# Surface energy, band gap and ionisation energy for a set of films that contain gallium

Listed here are the surface energy, band gap and ionisation energy of 17 films that contain gallium, as obtained from PBEsol calculations run in Quantum ESPRESSO 7.5.

| crystal | crystal structure | film | surface energy (J/m²) | band gap (eV) | ionisation energy (eV) |
|---|---|---|---|---|---|
| LaGaO3(100) | Pnma | 5.5 Å | 1.07 | 2.8 | 5.4 |
| AlGaO3(11-20) | R3m | 10.8 Å | 1.52 | 2.3 | 6.8 |
| Al2GaP3(100) | I-4m2 | 3.9 Å | 0.78 | 2.1 | 5.9 |
| AlGa2N3(11-20) | P3m1 | 9.5 Å | 2.09 | 1.9 | 5.8 |
| GaAlP2(100) | Pmn2_1 | 7.7 Å | 0.84 | 1.8 | 5.7 |
| GaN(110) | zinc blende | 7.9 Å | 1.96 | 1.6 | 5.8 |
| Ga2InP3(100) | I-4m2 | 3.9 Å | 0.64 | 1.5 | 5.3 |
| GaInAs2(100) | Pmn2_1 | 4.2 Å | 0.49 | 1.5 | 5.2 |
| Al2Ga2P3Cl3(100) | C2 | 15.4 Å | 0.50 | 1.2 | 5.6 |
| Al2Ga3Sb5(11-20) | R3m | 4.3 Å | 0.49 | 1.1 | 5.0 |
| GaAs(110) | zinc blende | 8.0 Å | 0.68 | 0.9 | 5.0 |
| GaInN2(010) | Cm | 6.7 Å | 1.50 | 0.9 | 5.6 |
| Ga4InSbAs4(11-20) | R3m | 8.3 Å | 0.56 | 0.8 | 4.9 |
| GaIn4As4P(010) | Imm2 | 8.4 Å | 0.58 | 0.8 | 4.9 |
| GaIn2As3(010) | Imm2 | 12.6 Å | 0.57 | 0.5 | 4.8 |
| Al2GaAs2P(11-20) | P3m1 | 5.9 Å | 0.87 | 0.3 | 5.4 |
| Al2Ga2InAs5(11-20) | R3m | 6.1 Å | 0.72 | 0.2 | 5.1 |

- If one sorts the crystals by ionisation energy, the band gap mostly increases along with it: a higher ionisation energy tends to come with a larger band gap.
- The tendency does not hold for GaN(110) and LaGaO3(100). With 5.8 eV against 5.4 eV, GaN(110) has the higher ionisation energy, but with 1.6 eV against 2.8 eV, its band gap is smaller.
- No crystal in the table exceeds the band gap of LaGaO3(100), which is 2.8 eV, and none falls below that of Al2Ga2InAs5(11-20), which is 0.2 eV.